Below are 17 crystals that contain nitrogen with their Young's modulus and elastic constant C11. Each value was computed in MACE 0.3.16 at the MACE-MPA-0 level.

| crystal | structure | Young's modulus (GPa) | C11 (GPa) |
|---|---|---|---|
| Zr3N4 | I-43d | 28.36 | 66.62 |
| Li2Pd3SN8 | R-3m | 80.89 | 132.98 |
| La3GaN4 | Pm-3m | 128.79 | 165.70 |
| Ga3In5N8 | P-4 | 153.02 | 177.61 |
| Sn3N4 | P6_3/m | 100.18 | 178.12 |
| Ge3N4 | I-43d | 231.67 | 253.17 |
| SnN | rock salt | 156.69 | 253.19 |
| ThN | rock salt | 212.13 | 292.25 |
| GaIn4N5 | R-3m | 225.74 | 299.49 |
| Na3LiNb4N8 | R-3m | 186.93 | 336.99 |
| Hf4AlN3 | P6_3/mmc | 282.42 | 342.11 |
| Ta3Nb2VN6 | P3 | 222.72 | 372.98 |
| AlGa2N3 | P-3m1 | 318.25 | 432.04 |
| HfMoN2 | P-6m2 | 327.34 | 432.11 |
| MoN | NiAs type | 171.06 | 470.78 |
| VMo3N4 | P6_3/mmc | 449.93 | 574.58 |
| HfNb3N4 | Pm-3m | 197.88 | 580.56 |

The elastic constant C11 spans from 66.62 GPa for Zr3N4 to 580.56 GPa for HfNb3N4. In most cases, where the elastic constant C11 is higher, the Young's modulus is higher. MoN goes against this. Its elastic constant C11 is higher than that of Ge3N4 (470.78 GPa against 253.17 GPa). Yet its Young's modulus is lower (171.06 GPa against 231.67 GPa). Among the 3 crystals that contain molybdenum, the mean elastic constant C11 is 492.49 GPa. Among the others it is 277.42 GPa.

Not every crystal here is known to be makeable. Some exist only on paper. These calculations do not settle that question.